Maximum atomic spin moment, volume per atom and formation energy of crystals of three elements

For this table we took 12 crystals of three elements and ran PBE calculations in VASP 6.6.1 to get their maximum atomic spin moment, volume per atom and formation energy. We did not compute the mean atomic mass. We just read it off the chemical formula.

<table>
<tr><th>crystal</th><th>mean atomic mass (u)</th><th>max. spin moment of an atom (μB)</th><th>volume per atom (Å³)</th><th>formation energy (eV/atom)</th></tr>
<tr><td>Co3Ni2Cu3 (P-6m2)</td><td>60.6</td><td>1.77</td><td>12.27</td><td>0.343</td></tr>
<tr><td>MnCd2Ge (P-42m)</td><td>88.1</td><td>3.81</td><td>19.30</td><td>0.200</td></tr>
<tr><td>V3AlCo2 (Fd-3m)</td><td>49.6</td><td>0.28</td><td>12.80</td><td>-0.134</td></tr>
<tr><td>Hf13Cr6Fe7 (R-3m)</td><td>116.3</td><td>1.56</td><td>16.15</td><td>-0.091</td></tr>
<tr><td>Zn3Ga4Co7 (R3)</td><td>63.4</td><td>1.12</td><td>12.39</td><td>-0.068</td></tr>
<tr><td>CrAl24Cu (C2/m)</td><td>29.4</td><td>0.00</td><td>16.48</td><td>-0.025</td></tr>
<tr><td>Zn5CuO6 (P31m)</td><td>40.5</td><td>0.56</td><td>12.36</td><td>-1.228</td></tr>
<tr><td>V2Mn3Ga3 (P6_3/mcm)</td><td>59.5</td><td>3.10</td><td>14.65</td><td>-0.018</td></tr>
<tr><td>ScNbFe4 (F-43m)</td><td>60.2</td><td>1.76</td><td>13.60</td><td>-0.208</td></tr>
<tr><td>VCo2Ni (R-3m)</td><td>56.9</td><td>0.41</td><td>10.96</td><td>-0.203</td></tr>
<tr><td>Cr6InP4 (P-6m2)</td><td>50.1</td><td>1.02</td><td>12.81</td><td>-0.314</td></tr>
<tr><td>LiNi6Ge4 (R-3m)</td><td>59.1</td><td>0.00</td><td>12.61</td><td>-0.322</td></tr>
</table>

Crystals whose maximum atomic spin moment was larger usually had a mean atomic mass that was higher as well, with some exceptions. Zn5CuO6 and LiNi6Ge4 were among the cases that broke the trend. With 0.56 μB, Zn5CuO6 had a maximum atomic spin moment that was larger than the 0.00 μB of LiNi6Ge4, and still its mean atomic mass of 40.5 u was lower than the 59.1 u of LiNi6Ge4.